## Calculated mean nearest-neighbour distance and maximum zone-centre phonon frequency without LO shift for crystals that contain cobalt

For 16 crystals that contain cobalt, the mean nearest-neighbour distance and maximum zone-centre phonon frequency without LO shift were calculated with PBEsol, using Quantum ESPRESSO, and are listed in the table.

| crystal | structure | mean nearest-neighbour distance (Å) | max. phonon at Γ, no LO shift (cm⁻¹) |
|---|---|---|---|
| MnFe2Co | P3m1 | 2.380 | 331.2 |
| CoAg | NiAs type | 2.667 | 235.8 |
| CoRh | WC type | 2.565 | 279.7 |
| ZnAlCo | half-Heusler | 2.409 | 304.1 |
| Ti2Co | antifluorite | 2.478 | 274.3 |
| ScCo3B2 | P6/mmm | 2.153 | 691.3 |
| Co2RuSi | Heusler | 2.468 | 270.7 |
| CoAgO2 | R-3m | 2.074 | 545.0 |
| CoSi | P2_13 | 2.296 | 438.3 |
| KCoO2 | R-3m | 2.101 | 568.1 |
| CoCu | CsCl type | 2.415 | 285.9 |
| TiCo2 | cubic Laves | 2.447 | 394.9 |
| AlCoO3 | R-3 | 1.864 | 721.5 |
| MnAlCoSi | F-43m | 2.417 | 381.4 |
| Al2CoIr | Heusler | 2.526 | 356.5 |
| FeCoN2 | P-4m2 | 1.803 | 686.4 |

At 721.5 cm⁻¹, the maximum zone-centre phonon frequency without LO shift of AlCoO3 is the highest in the set. At the other end is CoAg, with 235.8 cm⁻¹. On the whole, the maximum zone-centre phonon frequency without LO shift and the mean nearest-neighbour distance move in opposite directions: a higher maximum zone-centre phonon frequency without LO shift mostly goes with a smaller mean nearest-neighbour distance. For TiCo2 and MnFe2Co, the relation is reversed. The maximum zone-centre phonon frequency without LO shift of TiCo2 is higher (394.9 cm⁻¹ against 331.2 cm⁻¹), but its mean nearest-neighbour distance is larger (2.447 Å against 2.380 Å). The mean maximum zone-centre phonon frequency without LO shift is 611.5 cm⁻¹ among the 3 crystals that contain oxygen and 379.3 cm⁻¹ among those that do not.